# Calculated maximum atomic spin moment and gap between filled and empty levels of point defects in crystals that contain silicon

The following table holds calculated maximum atomic spin moment and gap between filled and empty levels for 15 point defects in crystals that contain silicon. The calculations used LDA and were run in CP2K. The structures entering these calculations are those obtained earlier by relaxation with PBE.

| crystal | crystal structure | defect | max. spin moment of an atom (μB) | gap between filled and empty levels (eV) |
|---|---|---|---|---|
| SiGe3O8 | P2/m | 3.12% N | 0.824 | 0.56 |
| YScSi2O7 | C2 | Fe-doped, cell of 33 atoms | 3.121 | 0.57 |
| Si3N4 | I-43d | In-doped, cell of 28 atoms | 0.117 | 0.00 |
| ZnSiN2 | P3m1 | Cu-doped, cell of 36 atoms | 0.311 | 0.00 |
| Mg4SiGeO8 | Ima2 | Cu-doped, cell of 28 atoms | 0.597 | 0.35 |
| Si3Ge3N8 | Cc | N vacancy (site 2 of 8), cell of 27 atoms | 0.435 | 0.13 |
| Mg2SiO4 | spinel | Mg vacancy, cell of 55 atoms | 0.244 | 0.00 |
| Si4SnC5 | R3m | Si vacancy (site 1 of 4), cell of 29 atoms | 0.000 | 0.00 |
| Si3GePb3C5 | P3m1 | Si vacancy (site 3 of 3), cell of 35 atoms | 0.000 | 0.00 |
| Cr2SiGeSe6 | – | In-doped, sheet, cell of 40 atoms | 3.350 | 0.39 |
| Y2SiGeO7 | Cm | F-doped, cell of 33 atoms | 0.521 | 0.26 |
| SiC | P6_3mc | Si vacancy (site 1 of 2), cell of 31 atoms | 0.000 | 0.00 |
| Si4GeSnN8 | Pm | N-on-Si antisite (site 4 of 4), cell of 28 atoms | 0.416 | 0.29 |
| Si11Ge | Pmm2 | Si vacancy (site 3 of 7), cell of 23 atoms | 0.000 | 0.00 |
| Si5GeN8 | Pm | S-doped, cell of 28 atoms | 0.339 | 0.22 |

A larger gap between filled and empty levels is, for the most part, accompanied by a larger maximum atomic spin moment. SiGe3O8 with 3.12% N and In-doped Cr2SiGeSe6 depart from this pattern. The gap between filled and empty levels is larger for SiGe3O8 with 3.12% N (0.56 eV) than for In-doped Cr2SiGeSe6 (0.39 eV), yet the maximum atomic spin moment of SiGe3O8 with 3.12% N, at 0.824 μB, is smaller than the 3.350 μB found for In-doped Cr2SiGeSe6. For SiGe3O8 with 3.12% N and Fe-doped YScSi2O7, the gap between filled and empty levels is almost the same (0.56 eV and 0.57 eV), while the maximum atomic spin moment is 0.824 μB for the first and 3.121 μB for the second. Taking the 5 crystals that contain oxygen as a group, their mean gap between filled and empty levels is 0.35 eV, against 0.10 eV for all others.